### Mean nearest-neighbour distance and density for a set of crystals that contain oxygen

The table lists the mean nearest-neighbour distance and density of 10 crystals that contain oxygen, calculated with SevenNet-l3i5 in SevenNet 0.13.0. Unlike the other columns, the mean atomic mass is not calculated but taken from the formula.

| crystal | mean atomic mass (u) | mean nearest-neighbour distance (Å) | density (g/cm³) |
|---|---|---|---|
| LiHg3O2 (R-3m) | 106.78 | 2.04 | 8.89 |
| BaBiO3 (cubic perovskite) | 78.86 | 2.40 | 7.55 |
| Lu3GaO6 (R-3) | 69.06 | 2.08 | 8.88 |
| Ba2CdWO6 (Fm-3m) | 66.69 | 2.20 | 7.22 |
| YTaO4 (P2_1) | 55.64 | 2.05 | 7.53 |
| Ba2Sr2RuMoO8 (Amm2) | 55.35 | 2.20 | 5.98 |
| GdScO3 (Pnma) | 50.04 | 2.14 | 6.49 |
| CaZn3O4 (Amm2) | 37.53 | 2.01 | 4.37 |
| ScGaSiGeO7 (P1) | 29.76 | 1.76 | 4.24 |
| Mg4VO5 (I4/m) | 22.82 | 2.12 | 3.82 |

Of all crystals in the table, LiHg3O2 has the highest density, at 8.89 g/cm³. Mg4VO5 has the lowest, at 3.82 g/cm³. Crystals with a higher density mostly also have a higher mean atomic mass. The trend is broken by Lu3GaO6 and BaBiO3. With 8.88 g/cm³, Lu3GaO6 has a higher density than BaBiO3 with 7.55 g/cm³, but the mean atomic mass of Lu3GaO6 (69.06 u) is lower than that of BaBiO3 (78.86 u). The lower density of BaBiO3 compared with Lu3GaO6 follows from the room its atoms occupy, 17.34 Å³ per atom against 12.92 Å³. This outweighs their higher mean mass. Although LiHg3O2 and Lu3GaO6 are close in density, at 8.89 g/cm³ and 8.88 g/cm³, their mean atomic mass values of 106.78 u and 69.06 u are clearly different.